## Crystals of space group P-3m1 that contain selenium, calculated elastic constant C44, lattice parameter a and density

Listed are 11 crystals of space group P-3m1 that contain selenium with their elastic constant C44, lattice parameter a and density, as calculated with PBEsol in the unnamed plane-wave code.

| crystal | C44 (GPa) | a (Å) | density (g/cm³) |
|---|---|---|---|
| Sc2Se3 | 0.8 | 3.82 | 4.49 |
| In2Se3 | 2.9 | 3.95 | 6.01 |
| Bi2Se3 | 6.0 | 4.12 | 7.47 |
| MgCdSe2 | 14.5 | 3.91 | 5.69 |
| La2Se3 | 34.9 | 4.82 | 5.93 |
| Y2Se3 | 38.1 | 4.46 | 5.34 |
| Cd3SeS2 | 39.5 | 3.87 | 6.48 |
| Sr3SeS2 | 41.4 | 4.27 | 4.07 |
| MgPb2SeS2 | 44.3 | 4.04 | 6.77 |
| Sn3SeS2 | 50.5 | 4.11 | 5.63 |
| Ge3SeS2 | 73.3 | 3.83 | 5.04 |

The elastic constant C44 ranges from 0.8 GPa for Sc2Se3 to 73.3 GPa for Ge3SeS2. No clear link between the density and the elastic constant C44 appears here. With almost equal density, 5.69 g/cm³ for MgCdSe2 and 5.63 g/cm³ for Sn3SeS2, the two differ clearly in elastic constant C44: 14.5 GPa against 50.5 GPa.